Calculated minimum direct gaps of crystals of space group P6_222

The table lists the minimum direct gaps of 8 crystals of space group P6_222, calculated with HSE06 in VASP 6.6.1. Before these calculations, the structures were relaxed with PBE. The mean atomic mass needs no calculation beyond the formula itself.

| crystal | mean atomic mass (u) | minimum direct gap (eV) |
|---|---|---|
| SnS2 | 60.94 | 1.8 |
| CrSi2 | 36.06 | 1.6 |
| SnO2 | 50.24 | 3.5 |
| TiO2 | 26.62 | 5.0 |
| SnSe2 | 92.22 | 0.9 |
| CO2 | 14.67 | 8.4 |
| SiO2 | 20.03 | 7.4 |
| MoSi2 | 50.71 | 1.1 |

Where the mean atomic mass is higher, the minimum direct gap is mostly smaller. Compare SnS2 with CrSi2: the mean atomic mass is 60.94 u and 36.06 u respectively, so SnS2 has the higher mean atomic mass, yet its minimum direct gap is larger (1.8 eV against 1.6 eV). CO2 has the largest minimum direct gap in the table (8.4 eV) and SnSe2 the smallest (0.9 eV).